**Volume per atom and density of crystals of space group P6/mmm: calculated values**

The table lists the volume per atom and density of 13 crystals of space group P6/mmm, as calculated with PBE in SIESTA. Unlike the other columns, the mean atomic mass follows directly from the formula.

```
crystal   volume per atom (Å³)  mean atomic mass (u)  density (g/cm³)
BaGa2                   29.578                  92.3             5.18
WS3                     28.074                  70.0             4.14
BaAu5                   22.684                 187.0            13.69
LaFe3Sn2                19.660                  90.6             7.66
LaPt5                   19.016                 185.7            16.22
LaNi3Sn2                18.904                  92.1             8.09
CaPd5                   18.395                  95.4             8.61
In2O3                   17.276                  55.5             5.34
CaLi9Co2                17.166                  18.4             1.78
NaCu2                   15.468                  50.0             5.37
SrScCu10                15.125                  64.0             7.03
NaCdC12                 13.668                  20.0             2.43
LuCo3B2                 10.676                  62.2             9.68
```

The largest volume per atom in the table is found for BaGa2 (29.578 Å³), the smallest for LuCo3B2 (10.676 Å³). Crystals with a larger volume per atom tend to have a higher mean atomic mass as well. Against the trend, a larger volume per atom is found for WS3 than for CaPd5 (28.074 Å³ and 18.395 Å³), whereas the mean atomic mass of WS3 is lower: 70.0 u, compared with 95.4 u. A clear difference in mean atomic mass is found between LaPt5 (185.7 u) and LaNi3Sn2 (92.1 u), despite a nearly identical volume per atom of 19.016 Å³ and 18.904 Å³.